We run VASP with PBEsol on 8 crystals of space group P-42m and report their calculated band gap, mean nearest-neighbour distance and effective hole mass in the table.

\begin{tabular}{lrrr}
\hline
crystal & band gap (eV) & mean nearest-neighbour distance (Å) & hole mass (mₑ) \\
\hline
Sc6AlInN8 & 2.156 & 2.046 & 2.972 \\
AlGaIn2P4 & 1.186 & 2.418 & 0.208 \\
MgZnCd2Te4 & 1.122 & 2.705 & 0.214 \\
Zn4Te2SeS & 0.907 & 2.443 & 0.208 \\
B4SbAs2P & 0.791 & 2.048 & 0.239 \\
Cu8SO3 & 0.683 & 1.856 & 0.343 \\
Y6AlInN8 & 0.630 & 2.149 & 1.547 \\
Cd4Te2SeS & 0.419 & 2.634 & 0.134 \\
\hline
\end{tabular}

A larger mean nearest-neighbour distance tends to go with a smaller effective hole mass in this set. One exception involves MgZnCd2Te4 and AlGaIn2P4. The mean nearest-neighbour distance of MgZnCd2Te4 is larger (2.705 Å against 2.418 Å), but its effective hole mass is larger (0.214 mₑ against 0.208 mₑ). Compare Sc6AlInN8 and B4SbAs2P: the mean nearest-neighbour distance is almost equal (2.046 Å, 2.048 Å), whereas the effective hole mass differs clearly (2.972 mₑ, 0.239 mₑ). At 2.705 Å, the mean nearest-neighbour distance of MgZnCd2Te4 exceeds that of every other crystal here, and at 1.856 Å, the mean nearest-neighbour distance of Cu8SO3 falls below all the rest. With PBEsol, calculated band gaps usually come out smaller than measured. Whether all of these crystals can be made lies beyond what such calculations show, and some are known only on paper.